Table of change in volume per atom and distance to the site's neighbours for point defects in crystals that contain tellurium

The following 8 point defects in crystals that contain tellurium were calculated with optB88-vdW, using CP2K 2026.2. For each crystal the table shows the change in volume per atom and distance to the site's neighbours.

\begin{tabular}{lrrrr}
\hline
crystal & crystal structure & defect & change in volume (\%) & mean distance to neighbours (Å) \\
\hline
GeSb2Te2Se2 & R3m & Cl-doped, cell of 28 atoms & 0.9 & 3.1197 \\
Te & P3\_221 & Br-doped, +1\% biaxial strain in the (0001) plane, cell of 27 atoms & 1.0 & 3.2997 \\
TaWTe4 & P-6m2 & 25\% Sb & -2.6 & 3.0018 \\
In3CuP2Te2 & P-4m2 & Si-doped, cell of 32 atoms & 0.4 & 2.5868 \\
As2Te3 & P-1 & Bi-doped, cell of 50 atoms & 1.1 & 3.0585 \\
BiSbTe2Se & Pm & 12.5\% As & -3.6 & 3.0662 \\
CdPbTeS & R3m & Al-doped, cell of 28 atoms & 1.0 & 2.9216 \\
WMoTe2Se2 & Pm & 12.5\% I & 3.4 & 2.8871 \\
\hline
\end{tabular}

The change in volume per atom ranges from −3.6 % for BiSbTe2Se with 12.5% As to 3.4 % for WMoTe2Se2 with 12.5% I. Knowing the change in volume per atom of a crystal in this table tells you little about its distance to the site's neighbours.